Listed here are 10 crystals of space group P3m1 that contain tellurium together with their Poisson's ratio, transverse speed of sound and maximum zone-centre phonon frequency without LO shift. The calculations used MACE-MPA-0+D3(BJ) as implemented in MACE 0.3.16.

| crystal | Poisson's ratio | transverse speed of sound (km/s) | max. phonon at Γ, no LO shift (cm⁻¹) |
|---|---|---|---|
| Zn2TeSe | 0.3345 | 1.923 | 207.97 |
| Mg3Zn2CdTe6 | 0.3592 | 1.726 | 270.64 |
| Mg2ZnTe2S | 0.3756 | 1.702 | 357.23 |
| MgZnCdTe3 | 0.3620 | 1.639 | 261.99 |
| Zn3Hg3Te5Se | 0.3550 | 1.486 | 179.68 |
| BiPTe2 | 0.3528 | 1.399 | 228.01 |
| Zn3Hg3Te5S | 0.3711 | 1.385 | 258.24 |
| CdHgTeSe | 0.3677 | 1.329 | 160.80 |
| AlAgTe2 | 0.4287 | 1.164 | 248.92 |
| ZnHg2Te2S | 0.4043 | 1.102 | 243.12 |

Of all entries, Zn2TeSe has the highest transverse speed of sound (1.923 km/s) and ZnHg2Te2S the lowest (1.102 km/s). On the whole, transverse speed of sound runs against Poisson's ratio: where the Poisson's ratio is higher, the transverse speed of sound tends to be lower.

The trend does not hold for Mg2ZnTe2S and BiPTe2. Although the Poisson's ratio of Mg2ZnTe2S is higher (0.3756 versus 0.3528), its transverse speed of sound is higher (1.702 km/s versus 1.399 km/s). The 3 crystals that contain magnesium have a mean transverse speed of sound of 1.689 km/s, the others one of 1.398 km/s.